**Computed volume per atom and minimum direct gap for crystals of two elements**

The 11 crystals of two elements in the table below were treated with PBEsol in GPAW, and their calculated volume per atom and minimum direct gap are listed. The mean atomic mass is not a calculated quantity but follows directly from the chemical formula.

```json
[
  {"crystal": "CsBr (CsCl type)", "mean atomic mass (u)": 106.41, "volume per atom (Å³)": 38.311, "minimum direct gap (eV)": 4.44},
  {"crystal": "GeSe (wurtzite)", "mean atomic mass (u)": 75.80, "volume per atom (Å³)": 27.158, "minimum direct gap (eV)": 0.81},
  {"crystal": "Zn3Se2 (P4mm)", "mean atomic mass (u)": 70.82, "volume per atom (Å³)": 26.648, "minimum direct gap (eV)": 1.48},
  {"crystal": "LaF3 (ReO3 type)", "mean atomic mass (u)": 48.98, "volume per atom (Å³)": 24.917, "minimum direct gap (eV)": 6.95},
  {"crystal": "CdCl2 (Pnnm)", "mean atomic mass (u)": 61.10, "volume per atom (Å³)": 24.152, "minimum direct gap (eV)": 2.74},
  {"crystal": "Si7Ge5 (Pmm2)", "mean atomic mass (u)": 46.65, "volume per atom (Å³)": 21.212, "minimum direct gap (eV)": 0.39},
  {"crystal": "Si5Ge (Imm2)", "mean atomic mass (u)": 35.51, "volume per atom (Å³)": 20.547, "minimum direct gap (eV)": 0.92},
  {"crystal": "ZrS2 (P2_1/c)", "mean atomic mass (u)": 51.78, "volume per atom (Å³)": 19.793, "minimum direct gap (eV)": 0.84},
  {"crystal": "ZnS (P6_422)", "mean atomic mass (u)": 48.72, "volume per atom (Å³)": 17.319, "minimum direct gap (eV)": 1.71},
  {"crystal": "SiO2 (I-42d)", "mean atomic mass (u)": 20.03, "volume per atom (Å³)": 15.130, "minimum direct gap (eV)": 5.80},
  {"crystal": "TiO2 (P2_1/c)", "mean atomic mass (u)": 26.62, "volume per atom (Å³)": 9.580, "minimum direct gap (eV)": 2.27}
]
```

Broadly speaking, the volume per atom follows the mean atomic mass: where one is higher, the other is usually larger. ZrS2 and Si7Ge5 depart from this pattern: with 51.78 u against 46.65 u, ZrS2 has the higher mean atomic mass, yet its volume per atom of 19.793 Å³ is smaller than the 21.212 Å³ found for Si7Ge5. CsBr shows the largest volume per atom (38.311 Å³) and TiO2 the smallest (9.580 Å³).